**Calculated density of states near the Fermi level and Fermi velocity of crystals of the CsCl type**

Values of density of states near the Fermi level and Fermi velocity for 15 crystals of the CsCl type are given below. They were calculated with Elk 10.4.9 at the PBEsol level. Structures were taken from an earlier relaxation with PBE. The mean atomic mass is not a calculated result. It follows from the formula.

```
crystal  DOS within 0.2 eV of the Fermi level (states/eV per atom)  mean atomic mass (u)  mean Fermi velocity (×10⁵ m/s)
FeNi                                                           1.6                 57.27                           2.599
FeRh                                                           1.0                 79.38                           2.963
MnNi                                                           0.8                 56.82                           3.548
TaW                                                            0.7                182.39                           6.834
MgRh                                                           0.7                 63.61                           5.792
GaCo                                                           0.6                 64.33                           2.647
NiGe                                                           0.5                 65.66                           6.277
NaIn                                                           0.5                 68.91                          10.544
BSb                                                            0.5                 66.28                          13.628
InNi                                                           0.5                 86.76                           7.301
LiHg                                                           0.3                103.77                          11.592
AlRh                                                           0.3                 64.95                           5.479
ZnCu                                                           0.3                 64.46                          12.747
ZnAg                                                           0.3                 86.62                          13.893
ZnAu                                                           0.2                131.18                          14.435
```

Crystals with a higher density of states near the Fermi level mostly have a lower Fermi velocity. Compare NaIn with AlRh. The density of states near the Fermi level is 0.5 states/eV per atom for NaIn and 0.3 states/eV per atom for AlRh. The Fermi velocity is 10.544 ×10⁵ m/s for NaIn and 5.479 ×10⁵ m/s for AlRh, so NaIn has the higher Fermi velocity despite its higher density of states near the Fermi level.